Calculations with r2SCAN in GPAW have now been completed for 8 point defects in crystals that contain arsenic, and the table presents the resulting distance to the site's neighbours and maximum gap near the Fermi level.

```
crystal    crystal structure                      defect  mean distance to neighbours (Å)  max. gap near the Fermi level (eV)
GeAs                       –             8.33% Al, sheet                             2.51                                1.75
AlAs             zinc blende  Se-doped, cell of 32 atoms                             2.57                                1.70
Al4GaAs5                  Cm                      25% Cd                             2.63                                1.42
B3AsP2                  Pmm2  Be-doped, cell of 24 atoms                             2.09                                1.13
AlGaInAs3               Imm2                    6.67% Se                             2.65                                0.84
CdAs2                 I4_122  Bi-doped, cell of 24 atoms                             2.83                                0.51
AlInSbAs                P3m1  Sn-doped, cell of 36 atoms                             2.79                                0.30
In4Sb3As                Amm2                      25% Cd                             2.75                                0.22
```

Among all entries, the maximum gap near the Fermi level is largest for GeAs with 8.33% Al, with 1.75 eV, and smallest for In4Sb3As with 25% Cd, with 0.22 eV. On the whole, distance to the site's neighbours and maximum gap near the Fermi level move in opposite directions across the table, although individual crystals depart from this. Se-doped AlAs and Be-doped B3AsP2 form an exception: the larger distance to the site's neighbours belongs to Se-doped AlAs (2.57 Å, compared with 2.09 Å), whereas its maximum gap near the Fermi level (1.70 eV) is larger than that of Be-doped B3AsP2 (1.13 eV). For the 3 entries that contain indium, the mean maximum gap near the Fermi level amounts to 0.45 eV, as against 1.30 eV for the remainder.